Calculated with PBEsol in VASP: formation energies of 10 crystals that contain sulfur. Mean atomic mass is a property of the formula, not a result of these runs.

\begin{tabular}{lrr}
\hline
crystal & mean atomic mass (u) & formation energy (eV/atom) \\
\hline
Pb3TeSeS (Imm2) & 143.4 & -0.47 \\
Pb3TeSeS (I4mm) & 143.4 & -0.45 \\
Zn2Cd6Se5S3 (R3m) & 81.0 & -0.46 \\
MgHgS2 (R3m) & 72.3 & -0.79 \\
In5AgS8 (F-43m) & 67.0 & -0.56 \\
Li2Sb2Se3S (P1) & 65.8 & -0.67 \\
BeCd2SeS2 (P3m1) & 62.8 & -0.60 \\
BaVS3 (P6\_3/mmc) & 56.9 & -1.45 \\
MgMnSeS (R3m) & 47.6 & -0.84 \\
Na3LiS6 (Cm) & 26.8 & -0.69 \\
\hline
\end{tabular}

Formation energy and mean atomic mass tend to rise together. A higher formation energy usually comes with a higher mean atomic mass. Against the trend, BeCd2SeS2 has a higher formation energy than MgHgS2, -0.60 eV/atom against -0.79 eV/atom, and a mean atomic mass that is lower, 62.8 u against 72.3 u. Also against the tendency: Na3LiS6 has a higher formation energy than BaVS3 (-0.69 eV/atom and -1.45 eV/atom), while its mean atomic mass is lower (26.8 u and 56.9 u). Averaged over the 6 crystals that contain selenium, the formation energy comes to -0.58 eV/atom. Over the others it comes to -0.87 eV/atom.